Below are 13 gallium vacancies. The outward shift of the neighbours and maximum gap near the Fermi level in the table come from PBEsol calculations run in GPAW.

| crystal | crystal structure | defect | mean outward shift of neighbours (Å) | max. gap near the Fermi level (eV) |
|---|---|---|---|---|
| Ga2TeSe | – | Ga vacancy (next to 1 Ga and 3 Te), sheet, cell of 35 atoms | −0.12 | 0.24 |
| GaP | R-3m | Ga vacancy, cell of 27 atoms | −0.03 | 0.25 |
| Ga2CuAgSe4 | I-4 | Ga vacancy (site 2 of 2), cell of 31 atoms | −0.15 | 0.31 |
| AlGa4As5 | R3m | Ga vacancy (site 4 of 4), cell of 39 atoms | −0.24 | 0.39 |
| GaInTeSe | – | Ga vacancy, sheet, cell of 35 atoms | −0.56 | 0.41 |
| Ga3AlAs4 | Amm2 | Ga vacancy (site 1 of 2), cell of 31 atoms | −0.26 | 0.49 |
| GaTe | – | Ga vacancy (site 3 of 3), sheet, cell of 35 atoms | −0.25 | 0.56 |
| Zn2GaCuSe4 | I-42m | Ga vacancy, cell of 31 atoms | −0.15 | 0.68 |
| AlGa2As3 | P3m1 | Ga vacancy (site 1 of 2), cell of 23 atoms | −0.25 | 0.68 |
| Ga7Te10 | R32 | Ga vacancy (site 3 of 3), cell of 33 atoms | −0.22 | 0.81 |
| BaGa4Se7 | Pc | Ga vacancy (site 1 of 4), cell of 23 atoms | −0.37 | 1.15 |
| Ga4TeSeS2 | – | Ga vacancy (next to 1 Ga, 2 S and 1 Se), sheet, cell of 31 atoms | −0.30 | 1.47 |
| GaInSeS | – | Ga vacancy, sheet, cell of 35 atoms | −0.61 | 1.53 |

The extremes of the maximum gap near the Fermi level are the Ga vacancy in GaInSeS at 1.53 eV and the Ga vacancy in Ga2TeSe at 0.24 eV. The outward shift of the neighbours and the maximum gap near the Fermi level tend to move in opposite directions in this table. The Ga vacancy in Ga7Te10 and the Ga vacancy in GaInTeSe go against this: the outward shift of the neighbours of the Ga vacancy in Ga7Te10 is larger (−0.22 Å against −0.56 Å), yet its maximum gap near the Fermi level is larger (0.81 eV against 0.41 eV). A further exception is the Ga vacancy in Zn2GaCuSe4 compared with the Ga vacancy in AlGa4As5. Its outward shift of the neighbours is larger (−0.15 Å vs. −0.24 Å), while its maximum gap near the Fermi level is larger (0.68 eV vs. 0.39 eV).